Calculated with r2SCAN+D3(BJ) in the unnamed plane-wave code, the outward shift of the neighbours, maximum shift of a host atom and maximum gap near the Fermi level of 17 point defects in crystals that contain selenium are collected in the table below.

| crystal | crystal structure | defect | mean outward shift of neighbours (Å) | max. shift of a host atom (Å) | max. gap near the Fermi level (eV) |
|---|---|---|---|---|---|
| Hf5Se9S | P3m1 | Se vacancy (site 3 of 9), cell of 44 atoms | 0.3 | 0.347 | 0.5 |
| Hf3Se5S | Cm | Se vacancy (site 1 of 5), cell of 26 atoms | 0.3 | 0.301 | 1.4 |
| LaGaSe2O | Pca2_1 | O vacancy, cell of 39 atoms | 0.2 | 0.616 | 0.9 |
| Hf4TiSe10 | P-3m1 | Ti vacancy, cell of 59 atoms | 0.1 | 0.753 | 0.7 |
| Al4Se3S | P3m1 | Se-on-S antisite, cell of 32 atoms | 0.0 | 0.047 | 1.5 |
| Bi2SeO5 | Aem2 | Bi vacancy (site 2 of 3), cell of 31 atoms | 0.0 | 0.846 | 2.0 |
| Mo4TeSe4S3 | Pm | Te-on-Se antisite (site 1 of 4), cell of 24 atoms | 0.0 | 0.053 | 0.7 |
| Mo3TeSeS4 | Cm | Se-on-S antisite (site 2 of 4), cell of 27 atoms | 0.0 | 0.040 | 0.9 |
| Bi2TeSe2 | R-3m | Bi-on-Se antisite, cell of 35 atoms | 0.0 | 0.111 | 0.7 |
| MoSe2 | P6_3/mmc | Mo vacancy, cell of 23 atoms | 0.0 | 0.038 | 0.3 |
| AlGa7Se5S3 | P3m1 | S-on-Se antisite (site 5 of 5), cell of 48 atoms | −0.1 | 0.054 | 1.6 |
| WMo3Se8 | P-6m2 | Se vacancy (site 1 of 4), cell of 35 atoms | −0.1 | 0.092 | 0.8 |
| BiSb3Te5Se | R3m | Sb-on-Te antisite (site 3 of 5), cell of 30 atoms | −0.1 | 0.178 | 0.5 |
| Bi2Sb2Te3Se3 | R3m | Se vacancy (site 2 of 3), cell of 29 atoms | −0.1 | 0.594 | 0.4 |
| Zn4SeS3 | Amm2 | Zn vacancy (next to 2 S and 2 Se), cell of 47 atoms | −0.2 | 0.244 | 2.3 |
| Se | P3_221 | Se vacancy, cell of 26 atoms | −0.3 | 0.409 | 0.5 |
| Zn2Cd2SeS3 | R3m | S vacancy (next to 4 Cd), cell of 31 atoms | −0.4 | 0.521 | 1.5 |

The largest maximum gap near the Fermi level in the table belongs to the Zn vacancy in Zn4SeS3, at 2.3 eV, and the smallest to the Mo vacancy in MoSe2, at 0.3 eV. In this table, the outward shift of the neighbours and the maximum gap near the Fermi level show no clear relation. Averaged over the 8 crystals that contain sulfur, the maximum gap near the Fermi level is 1.3 eV, against 0.8 eV for the rest.